Table of gap between filled and empty levels and maximum atomic spin moment for point defects in crystals that contain silicon

I ran PBEsol calculations in the unnamed plane-wave code for 14 point defects in crystals that contain silicon, and the table gives the gap between filled and empty levels and maximum atomic spin moment that came out of them.

| crystal | crystal structure | defect | gap between filled and empty levels (eV) | max. spin moment of an atom (μB) |
|---|---|---|---|---|
| MgSiN2 | Pna2_1 | 3.12% Se | 0.569 | 0.08 |
| K6Si2O7 | P2_1/c | K vacancy (site 1 of 3), cell of 29 atoms | 0.000 | 0.09 |
| SiGeSn2O8 | P2 | Al-doped, cell of 48 atoms | 0.000 | 0.09 |
| MgZnSi2O6 | R3 | Sb-doped, cell of 40 atoms | 0.000 | 0.13 |
| ScSiSe3 | – | Tl-doped, sheet, cell of 40 atoms | 0.262 | 0.14 |
| Ti2Pt2SiGe | P-4m2 | Pt-on-Ge antisite, −0.75% biaxial strain in the (001) plane, cell of 48 atoms | 0.000 | 0.17 |
| LuScSi2O7 | C2 | Cl-doped, cell of 33 atoms | 0.367 | 0.19 |
| ZrSiO4 | I4_1/a | 6.25% N | 0.861 | 0.48 |
| SiGe | zinc blende | Nb-doped, cell of 54 atoms | 0.000 | 0.60 |
| SiO2 | P3_221 | V-doped, cell of 27 atoms | 0.125 | 0.75 |
| HfSiO4 | I4_1/amd | 25% V | 0.479 | 0.92 |
| ZrHfSi2O8 | C2/m | Si vacancy, cell of 35 atoms | 0.745 | 1.35 |
| Si | diamond | Cr-doped, cell of 54 atoms | 0.203 | 2.16 |
| MnSi2O5 | C2/c | Ga-doped, cell of 32 atoms | 0.000 | 3.88 |

In this table I see no clear relation between the maximum atomic spin moment and the gap between filled and empty levels. Of the crystals in the table, 3 contain germanium. Their mean gap between filled and empty levels is 0.000 eV, while the others average 0.328 eV.